# Minimum direct gaps calculated for crystals that contain hydrogen

In this example, 10 crystals that contain hydrogen are compared. Their minimum direct gaps were calculated with optB88-vdW, using VASP 6.6.1. The crystal structures used here had been relaxed beforehand with a different method, PBE. The mean atomic mass in the table is not a result of the calculations. It follows directly from the formula.

```
crystal    structure  mean atomic mass (u)  minimum direct gap (eV)
SrMg2FeH8      P-3m1                 16.68                      1.9
SrMg2SnH8      P-3m1                 21.92                      1.9
LiCuHBr          R3m                 37.85                      2.3
NaAlH4         I-4m2                  9.00                      2.5
SrCaMg2H8      P-3m1                 15.36                      2.5
SrMg2CdH8      P-3m1                 21.39                      2.5
AlTlH4         I-4m2                 39.23                      3.6
KAlH4          I-4m2                 11.69                      4.2
RbAlH4         I-4m2                 19.41                      4.4
CsAlH4         I-4m2                 27.32                      4.6
```

- The series NaAlH4 2.5 eV, KAlH4 4.2 eV, RbAlH4 4.4 eV, CsAlH4 4.6 eV shows what happens when one element is moved down its group of the periodic table: the minimum direct gap increases at every step.
- If the mean atomic mass and the minimum direct gap of the crystals are compared, no clear pattern is found.
- A mean minimum direct gap of 3.9 eV is found for the 5 crystals that contain aluminium, and one of 2.2 eV for all the others.